Values of effective electron mass and band gap for crystals that contain silicon

For 8 crystals that contain silicon, the table gives the effective electron mass and band gap, all calculated in SIESTA 5.4.2 at the PBE level. All geometries were relaxed with PBEsol first, and the values here were calculated on those.

```json
[
  {"crystal": "Si7GeC8 (P3m1)", "electron mass (mₑ)": 0.36, "band gap (eV)": 1.956},
  {"crystal": "ZrSi5N8 (I-4)", "electron mass (mₑ)": 1.03, "band gap (eV)": 3.301},
  {"crystal": "HfIn2SiO7 (Cm)", "electron mass (mₑ)": 0.42, "band gap (eV)": 2.785},
  {"crystal": "Si2SnO6 (C2)", "electron mass (mₑ)": 0.64, "band gap (eV)": 3.382},
  {"crystal": "Si8SnC3 (Cm)", "electron mass (mₑ)": 0.30, "band gap (eV)": 0.414},
  {"crystal": "CaLi2SiO4 (I-42m)", "electron mass (mₑ)": 0.49, "band gap (eV)": 5.513},
  {"crystal": "Hf2SiGe3N8 (Cm)", "electron mass (mₑ)": 0.18, "band gap (eV)": 1.186},
  {"crystal": "Si5GeC6 (Cm)", "electron mass (mₑ)": 0.30, "band gap (eV)": 1.359}
]
```

In most cases, the crystals with a larger band gap also show a larger effective electron mass. CaLi2SiO4 doesn't follow this tendency: its band gap is larger than that of ZrSi5N8 (5.513 eV against 3.301 eV), yet its effective electron mass is smaller (0.49 mₑ against 1.03 mₑ). The 3 crystals that contain oxygen have a mean band gap of 3.893 eV, the others one of 1.643 eV. Among these, CaLi2SiO4 has the largest band gap (5.513 eV) and Si8SnC3 has the smallest band gap (0.414 eV). PBE usually underestimates band gaps compared with measurements.